Computed formation energy and net spin moment per atom outside the frozen 4f shells for a set of crystals that contain phosphorus

The following table summarises calculated formation energy and net spin moment per atom outside the frozen 4f shells for 8 crystals that contain phosphorus, obtained with PBE in VASP 6.6.1. The mean atomic mass listed in the table is obtained from the formula, not from the calculations.

| crystal | structure | formation energy (eV/atom) | mean atomic mass (u) | net moment per atom, without frozen 4f (μB) |
|---|---|---|---|---|
| NdFe4P4 | I4/m | -0.65 | 54.6 | 0.00 |
| Sm3Ni7As2P2 | C2/m | -0.77 | 76.7 | 0.00 |
| ErTmCo12P7 | P-6 | -0.82 | 60.0 | 0.23 |
| Nd2Ni7P4 | Pmn2_1 | -0.86 | 63.3 | 0.00 |
| Sm3Cr2P3 | Cmcm | -0.89 | 81.0 | 0.00 |
| Pr4Co5P5 | Cmcm | -0.93 | 72.4 | 0.01 |
| NaHo4Co10P10 | I4/m | -0.94 | 63.3 | 0.23 |
| TmMnP2 | P4/nmm | -0.97 | 71.5 | 0.42 |

The formation energy ranges from -0.97 eV/atom for TmMnP2 to -0.65 eV/atom for NdFe4P4. The formation energy and the net spin moment per atom outside the frozen 4f shells broadly move in opposite directions. Where the formation energy is higher, the net spin moment per atom outside the frozen 4f shells is usually smaller. Comparing ErTmCo12P7 with Sm3Cr2P3 shows a departure from the tendency: ErTmCo12P7 has the higher formation energy (-0.82 eV/atom versus -0.89 eV/atom) but the larger net spin moment per atom outside the frozen 4f shells (0.23 μB versus 0.00 μB).